On the band gap and density of crystals that contain tellurium

This table holds calculated band gap and density for 13 crystals that contain tellurium, obtained with HSE06 in the unnamed code.

```
crystal        structure  band gap (eV)  density (g/cm³)
Pb2TeSe             Pmmn           0.88             8.06
InTe              I4/mcm           0.33             6.09
AlGaCuAgTe4          I-4           0.96             5.54
GeSn2TeSe3            Cm           0.00             5.89
Pt4GeTe5            R-3m           0.00            11.41
ZnCu2GeTe4         I-42m           0.49             5.85
Mg3BeTe4           P-43m           3.26             4.02
PdTeSe              P3m1           0.00             7.91
Zn3In3As2PTe3         Cm           1.04             5.40
Ga2TeSeS              Cc           2.79             4.50
NiTe2          CdI2 type           0.00             7.64
GeSn2Te3Se            Cm           0.00             6.06
MgAg2GeTe4         I-42m           0.82             5.32
```

A higher density tended to go with a smaller band gap. Pb2TeSe and GeSn2TeSe3 went against this. Pb2TeSe had the higher density, 8.06 g/cm³ against 5.89 g/cm³, but its band gap, 0.88 eV, was larger than the 0.00 eV of GeSn2TeSe3. Calculations of this kind do not tell whether every crystal here can be made. Some of them exist only on paper.